Table of minimum direct gap, mean nearest-neighbour distance, ionisation energy and surface energy for films that contain lead

Table 1 lists the minimum direct gap, mean nearest-neighbour distance, ionisation energy and surface energy of 6 films that contain lead. I calculated all values with PBE in VASP.

| crystal | crystal structure | film | minimum direct gap (eV) | mean nearest-neighbour distance (Å) | ionisation energy (eV) | surface energy (J/m²) |
|---|---|---|---|---|---|---|
| Pb2O3(010) | P2_1/c | 8.6 Å | 1.1 | 2.17 | 5.3 | 0.50 |
| PbF2(111) | fluorite | 3.5 Å | 4.3 | 2.58 | 6.8 | 0.29 |
| Sn2Pb3SeS4(11-20) | R3m | 4.2 Å | 1.5 | 2.69 | 4.7 | 0.13 |
| K2Pb2SbP(11-20) | P3m1 | 6.7 Å | 0.6 | 2.98 | 3.4 | 0.27 |
| Pb3Te2Se(10-10) | P-3m1 | 7.9 Å | 0.7 | 3.00 | 4.7 | 0.31 |
| Pb5Te4Se(100) | C2/m | 19.8 Å | 0.8 | 3.09 | 4.8 | 0.29 |

The calculated minimum direct gap is smallest for K2Pb2SbP(11-20), with 0.6 eV, and largest for PbF2(111), with 4.3 eV. Crystals with a higher ionisation energy tend to have a larger minimum direct gap as well, although the trend is not strict. I find a departure from this tendency in Pb5Te4Se(100) and Sn2Pb3SeS4(11-20). The ionisation energy is 4.8 eV for Pb5Te4Se(100) and 4.7 eV for Sn2Pb3SeS4(11-20), so it is higher for Pb5Te4Se(100), yet the minimum direct gap of Pb5Te4Se(100), 0.8 eV, is smaller than the 1.5 eV of Sn2Pb3SeS4(11-20).